# Defect formation energy and maximum shift of a host atom across oxygen interstitials

This table covers 7 oxygen interstitials. Their defect formation energy and maximum shift of a host atom were calculated in MACE 0.3.16 at the MACE-MPA-0 level.

```json
[
  {"crystal": "Hf2S", "crystal structure": "P6_3/mmc", "defect": "O interstitial, cell of 25 atoms", "defect formation energy (eV)": -5.17, "max. shift of a host atom (Å)": 0.113},
  {"crystal": "SiGe", "crystal structure": "Cm", "defect": "O interstitial, cell of 33 atoms", "defect formation energy (eV)": -2.77, "max. shift of a host atom (Å)": 0.430},
  {"crystal": "Si", "crystal structure": "Ia-3", "defect": "O interstitial, cell of 33 atoms", "defect formation energy (eV)": -2.71, "max. shift of a host atom (Å)": 0.416},
  {"crystal": "TaSi2", "crystal structure": "P6_222", "defect": "O interstitial, cell of 28 atoms", "defect formation energy (eV)": 0.44, "max. shift of a host atom (Å)": 0.192},
  {"crystal": "Pd", "crystal structure": "fcc", "defect": "O interstitial, cell of 28 atoms", "defect formation energy (eV)": 1.25, "max. shift of a host atom (Å)": 0.240},
  {"crystal": "AlN", "crystal structure": "wurtzite", "defect": "O interstitial, cell of 37 atoms", "defect formation energy (eV)": 1.29, "max. shift of a host atom (Å)": 0.544},
  {"crystal": "HfGeO4", "crystal structure": "Cmmm", "defect": "O interstitial, cell of 25 atoms", "defect formation energy (eV)": 1.52, "max. shift of a host atom (Å)": 0.711}
]
```

On the whole, entries whose maximum shift of a host atom is larger also show a higher defect formation energy. The O interstitial in SiGe runs against this trend: its maximum shift of a host atom is larger than that of the O interstitial in TaSi2 (0.430 Å against 0.192 Å), yet its defect formation energy, at -2.77 eV, is lower than the 0.44 eV of the O interstitial in TaSi2. The largest maximum shift of a host atom in the table belongs to the O interstitial in HfGeO4 (0.711 Å), the smallest to the O interstitial in Hf2S (0.113 Å).